The table below lists the Debye temperature, Young's modulus, mean nearest-neighbour distance and maximum zone-centre phonon frequency without LO shift of 10 crystals of space group Cm that contain antimony, all calculated with SevenNet-0 in SevenNet 0.13.0.

```json
[
  {"crystal": "TaBi2SbO8", "elastic Debye temperature (K)": 328.63, "Young's modulus (GPa)": 120, "mean nearest-neighbour distance (Å)": 2.036, "max. phonon at Γ, no LO shift (cm⁻¹)": 852.58},
  {"crystal": "Al4GaB3Sb8", "elastic Debye temperature (K)": 215.22, "Young's modulus (GPa)": 47, "mean nearest-neighbour distance (Å)": 2.433, "max. phonon at Γ, no LO shift (cm⁻¹)": 495.59},
  {"crystal": "Al6SbAsP4", "elastic Debye temperature (K)": 396.13, "Young's modulus (GPa)": 88, "mean nearest-neighbour distance (Å)": 2.402, "max. phonon at Γ, no LO shift (cm⁻¹)": 414.57},
  {"crystal": "AlIn3Sb2P2", "elastic Debye temperature (K)": 200.66, "Young's modulus (GPa)": 44, "mean nearest-neighbour distance (Å)": 2.581, "max. phonon at Γ, no LO shift (cm⁻¹)": 375.32},
  {"crystal": "Al4Sb3As", "elastic Debye temperature (K)": 241.22, "Young's modulus (GPa)": 52, "mean nearest-neighbour distance (Å)": 2.586, "max. phonon at Γ, no LO shift (cm⁻¹)": 306.20},
  {"crystal": "Al2Ga3Sb4As", "elastic Debye temperature (K)": 212.48, "Young's modulus (GPa)": 48, "mean nearest-neighbour distance (Å)": 2.617, "max. phonon at Γ, no LO shift (cm⁻¹)": 294.46},
  {"crystal": "Al2Ga2Sb3As", "elastic Debye temperature (K)": 219.53, "Young's modulus (GPa)": 50, "mean nearest-neighbour distance (Å)": 2.586, "max. phonon at Γ, no LO shift (cm⁻¹)": 292.13},
  {"crystal": "In6Sb2AsP3", "elastic Debye temperature (K)": 181.86, "Young's modulus (GPa)": 39, "mean nearest-neighbour distance (Å)": 2.634, "max. phonon at Γ, no LO shift (cm⁻¹)": 286.50},
  {"crystal": "AlGaInSb3", "elastic Debye temperature (K)": 176.85, "Young's modulus (GPa)": 38, "mean nearest-neighbour distance (Å)": 2.725, "max. phonon at Γ, no LO shift (cm⁻¹)": 281.73},
  {"crystal": "Ga5InSb3As3", "elastic Debye temperature (K)": 204.92, "Young's modulus (GPa)": 48, "mean nearest-neighbour distance (Å)": 2.563, "max. phonon at Γ, no LO shift (cm⁻¹)": 204.49}
]
```

In these crystals, a higher Young's modulus generally goes along with a higher Debye temperature. A counterexample is provided by Ga5InSb3As3, whose Young's modulus of 48 GPa is higher than the 47 GPa of Al4GaB3Sb8, while its Debye temperature of 204.92 K is lower than that of Al4GaB3Sb8, which is 215.22 K. Among all entries, the highest Young's modulus is found for TaBi2SbO8 and the lowest Young's modulus for AlGaInSb3, with values of 120 GPa and 38 GPa respectively. Taking the 4 crystals that contain indium as one group, their mean Young's modulus comes to 42 GPa, against 68 GPa for all other crystals in the table.